## Crystals that contain tellurium compared by minimum direct gap, formation energy and effective hole mass

Below are the minimum direct gap, formation energy and effective hole mass of 10 crystals that contain tellurium. Each value was computed with r2SCAN in VASP.

```
crystal	structure	minimum direct gap (eV)	formation energy (eV/atom)	hole mass (mₑ)
TlAgTe	P4/nmm	1.3	-0.253	0.445
Pb5TeSe2S2	I-4m2	0.8	-0.417	0.307
CdPbTeSe	Pmm2	1.7	-0.467	0.540
Zn5PbTe6	P3m1	1.4	-0.495	0.352
Zn3Te2Se	Imm2	1.6	-0.646	0.250
Zn6Te4SeS	C222	1.6	-0.647	0.252
Cd5TeSe4	I-4m2	0.9	-0.706	0.240
Mg7HgTe8	Pm	1.7	-0.946	0.440
ScAlCdTe2S2	C2	2.2	-1.056	0.807
Ca3Te2Se	P-6m2	2.9	-1.955	0.473
```

Sorted by formation energy, the crystals fall roughly into the reverse order by minimum direct gap. A higher formation energy usually comes with a smaller minimum direct gap. CdPbTeSe and Cd5TeSe4 run against this tendency. Although the formation energy of CdPbTeSe is higher, −0.467 eV/atom as against −0.706 eV/atom, its minimum direct gap (1.7 eV) is larger than that of Cd5TeSe4 (0.9 eV). Ca3Te2Se has the largest minimum direct gap in the table (2.9 eV). The smallest minimum direct gap is found for Pb5TeSe2S2 (0.8 eV).